For 16 crystals of space group Cm, the band gaps were calculated with rSCAN in GPAW. The results are given in the following table. Structural relaxation was carried out in advance with r2SCAN, not with the method used for the values reported here. Unlike the other columns, the mean atomic mass derives from the chemical formula alone.

```
crystal	mean atomic mass (u)	band gap (eV)
Ge7Sn3C2	74.05	0.000
Si2Ge3Sn	65.46	0.402
Al6GaSbAs6	57.35	1.422
Ga4BiSbAsP	89.44	0.000
Al4W	58.35	0.000
MnCdS2	57.87	1.729
Ga2InSbAsP	80.32	0.583
Sc3AlInN5	34.67	1.550
Si2Ge2SnC	55.36	0.000
Ga2InP3	57.86	1.546
In3AsP2	80.22	0.697
SiGe7	67.06	0.209
AlGa3As2P2	55.99	1.468
Si3Ge4Sn	61.69	0.216
Si3GeSnC	47.93	0.000
Si5Ge4PbC2	55.18	0.000
```

A close match in mean atomic mass does not imply a close match in band gap. The mean atomic mass of Al6GaSbAs6 is 57.35 u and that of Al4W is 58.35 u, while the corresponding band gaps are 1.422 eV and 0.000 eV. Comparing mean atomic mass with band gap across the table does not reveal a consistent trend. Separating the 7 crystals that contain germanium from the rest gives mean band gaps of 0.118 eV and 0.999 eV, respectively.